# Crystals of space group P-4: band gap and formation energy

Each row is one of 8 crystals of space group P-4. The columns give the band gap and formation energy. These are calculated values (PBE, VASP).

```
crystal       band gap (eV)  formation energy (eV/atom)
HfSi3O8               4.899                      -2.918
Si3SnO8               3.769                      -2.412
HfSi2SnO8             3.587                      -2.557
Y4AlGa3N8             1.927                      -0.976
Na6SbPS8              1.792                      -0.821
InTlCu2Se2S2          0.000                      -0.342
AlGa3As4N8            0.000                       0.151
In2CuAgSe2S2          0.000                      -0.438
```

The formation energy spans from -2.918 eV/atom for HfSi3O8 to 0.151 eV/atom for AlGa3As4N8. Crystals with a higher formation energy tend to have a smaller band gap. Take Si3SnO8 and HfSi2SnO8. The formation energy of Si3SnO8 is higher (-2.412 eV/atom vs. -2.557 eV/atom), but its band gap is larger (3.769 eV vs. 3.587 eV). This goes against the trend.